# Table of defect formation energy and maximum shift of a host atom for point defects in crystals that contain barium

This table contains 10 point defects in crystals that contain barium. Their defect formation energy and maximum shift of a host atom were not taken from experiment but calculated with SevenNet-0+D3(BJ) in SevenNet 0.13.0.

```
crystal	crystal structure	defect	defect formation energy (eV)	max. shift of a host atom (Å)
BaSrTi2O6	R3m	Ba interstitial, cell of 31 atoms	5.97	1.506
BaHf2PbO6	Pmm2	Hf vacancy, cell of 29 atoms	14.55	1.003
Ba3SrTa2O9	P-3m1	O vacancy (6-fold site), cell of 29 atoms	5.99	0.426
Ba3ZrTi2O9	Cmm2	O vacancy (next to 1 Ti), cell of 29 atoms	5.35	0.340
Ba2Ta2O7	Imma	Cu interstitial, cell of 45 atoms	3.34	0.326
Ba2AlSbO6	P4/mmm	O vacancy (next to 1 Al and 1 Sb), cell of 29 atoms	3.21	0.310
Ba2ZnGe2O7	P-42_1m	O vacancy (next to 1 Ge), cell of 23 atoms	3.68	0.179
BaZrO3	I4/mcm	Zr vacancy, cell of 29 atoms	15.97	0.170
Ba2TiSnO6	Fm-3m	Ba vacancy, cell of 29 atoms	9.00	0.120
Ba2HfTiO6	Fm-3m	Ba vacancy, cell of 29 atoms	8.92	0.085
```

From these values, no systematic dependence of the maximum shift of a host atom on the defect formation energy can be identified. A similar defect formation energy does not imply a similar maximum shift of a host atom, as seen for the Ba interstitial in BaSrTi2O6 (5.97 eV, 1.506 Å) and the O vacancy in Ba3SrTa2O9 (5.99 eV, 0.426 Å). The maximum shift of a host atom ranges from 0.085 Å for the Ba vacancy in Ba2HfTiO6 to 1.506 Å for the Ba interstitial in BaSrTi2O6. Neutral defects are considered, with energies referenced to the pure elements for the atoms exchanged.